For 6 point defects in crystals that contain carbon, the gap between filled and empty levels, distance to the site's neighbours and change in volume per atom were computed with rev-vdW-DF2 using VASP, and the results are collected in the following table.

| crystal | crystal structure | defect | gap between filled and empty levels (eV) | mean distance to neighbours (Å) | change in volume (%) |
|---|---|---|---|---|---|
| SiC | P6_3mc | 6.25% B | 0.0 | 1.7657 | −2.016 |
| CdCN2 | R-3m | 25% Ga | 0.0 | 2.2688 | −3.670 |
| H6C6Br3N | P2_1/m | I-doped, cell of 32 atoms | 3.4 | 2.1170 | 2.054 |
| C | R-3m | Si-doped, cell of 32 atoms | 0.2 | 1.7093 | 5.566 |
| GeSiC2 | P-6m2 | Al-doped, cell of 36 atoms | 0.0 | 1.9046 | −0.686 |
| PbC2O4 | P-1 | N-doped, cell of 28 atoms | 0.6 | 1.3079 | −0.037 |

The changes in volume per atom roughly follow the gaps between filled and empty levels, with the larger changes in volume per atom found mostly among the crystals of larger gap between filled and empty levels. A counterexample is I-doped H6C6Br3N, whose gap between filled and empty levels (3.4 eV) is larger than that of Si-doped C (0.2 eV) but whose change in volume per atom (2.054 %) is smaller than the value for Si-doped C (5.566 %).